Calculated density of states near the Fermi level and net spin moment per atom of crystals of space group I4/mmm

This table holds calculated density of states near the Fermi level and net spin moment per atom for 13 crystals of space group I4/mmm. The calculations used PBEsol and were run in FLEUR. All structures had first been relaxed using r2SCAN.

```
crystal     DOS within 0.2 eV of the Fermi level (states/eV per atom)  net moment per atom (μB)
ThMn2                                                            1.45                     1.847
ThFe2                                                            1.25                     1.303
MnNi3                                                            1.29                     1.181
CoNi3                                                            1.35                     0.914
VAg8                                                             0.70                     0.380
TiTa2Cr2C5                                                       0.50                     0.373
VRh2Sn                                                           0.91                     0.331
VCu8                                                             0.73                     0.278
CaCo2As2                                                         0.55                     0.263
VPb2O4                                                           0.31                     0.134
Sr2VO4                                                           0.33                     0.115
Hf2Ru3N5                                                         0.62                     0.114
Ti3Cu4                                                           0.53                     0.048
```

For ThMn2 the net spin moment per atom is 1.847 μB, the largest value here. For Ti3Cu4 it is 0.048 μB, the smallest value. Where the net spin moment per atom is larger, the density of states near the Fermi level is mostly higher too. Compare TiTa2Cr2C5 with Hf2Ru3N5. The net spin moment per atom is 0.373 μB for TiTa2Cr2C5 and 0.114 μB for Hf2Ru3N5. The density of states near the Fermi level is 0.50 states/eV per atom for TiTa2Cr2C5 and 0.62 states/eV per atom for Hf2Ru3N5, so TiTa2Cr2C5 has the lower density of states near the Fermi level despite its larger net spin moment per atom.